All 11 crystals of four elements in the table were run through SIESTA with AM05 to obtain their effective hole mass and mean nearest-neighbour distance.

```
crystal             hole mass (mₑ)  mean nearest-neighbour distance (Å)
BaSr2Ti3O9 (P-3m1)            1.11                                2.119
Mg3Hg3Se5S (Cm)               0.19                                2.566
Mg3Zn3Te2Se4 (Cm)             0.36                                2.524
SrCaMg4Sb4 (C2/m)             0.21                                2.949
Li2TaNbO6 (R3)                2.01                                1.937
ZrTiPb2O6 (P4/mmm)            0.44                                2.147
AlGaIn2N4 (I-4)               0.36                                1.980
Ti4GeSnO12 (C222)             2.65                                1.797
RbMg4As2P (P4/mmm)            0.72                                2.790
Si2GeSnO8 (Cmm2)              1.42                                1.826
ZnPb3Te3Se (R3m)              0.52                                2.852
```

Looking down the effective hole mass column, the values run from 0.19 mₑ for Mg3Hg3Se5S to 2.65 mₑ for Ti4GeSnO12. As a rule, though with exceptions, the effective hole mass is smaller in crystals whose mean nearest-neighbour distance is larger. Not every pair follows the tendency. The mean nearest-neighbour distance of RbMg4As2P is larger than that of AlGaIn2N4 (2.790 Å versus 1.980 Å), while its effective hole mass of 0.72 mₑ is larger than the 0.36 mₑ of AlGaIn2N4. One more exception: ZnPb3Te3Se has a larger mean nearest-neighbour distance than Mg3Zn3Te2Se4 (2.852 Å against 2.524 Å), and yet its effective hole mass of 0.52 mₑ is larger than Mg3Zn3Te2Se4's 0.36 mₑ. Similar mean nearest-neighbour distance does not mean similar effective hole mass here. Ti4GeSnO12 (1.797 Å) and Si2GeSnO8 (1.826 Å) reach 2.65 mₑ and 1.42 mₑ respectively.